## Table of bulk modulus, Young's modulus and transverse speed of sound for crystals of three elements

The values in the following table are bulk modulus, Young's modulus and transverse speed of sound for 8 crystals of three elements, all computed with LDA in VASP 6.6.1.

| crystal | structure | bulk modulus (GPa) | Young's modulus (GPa) | transverse speed of sound (km/s) |
|---|---|---|---|---|
| SnPb3S4 | Pm-3m | 65.5 | 87 | 2.152 |
| In3As2P | I-4m2 | 63.3 | 77 | 2.323 |
| HfPtSi | half-Heusler | 184.6 | 193 | 2.432 |
| FeNiPt2 | P4/mmm | 263.0 | 289 | 2.595 |
| ScInN2 | C2/m | 208.9 | 302 | 4.254 |
| Ta2NbN3 | R32 | 371.1 | 621 | 4.405 |
| TiSiC2 | P-4m2 | 199.7 | 198 | 4.507 |
| TiSi3C4 | P3m1 | 211.0 | 262 | 5.409 |

The highest bulk modulus in the table belongs to Ta2NbN3 (371.1 GPa), the lowest to In3As2P (63.3 GPa). There is a tendency for Young's modulus and bulk modulus to go up together, with some exceptions. ScInN2 and FeNiPt2 go against this tendency. ScInN2 has the higher Young's modulus (302 GPa against 289 GPa), yet its bulk modulus is lower (208.9 GPa against 263.0 GPa).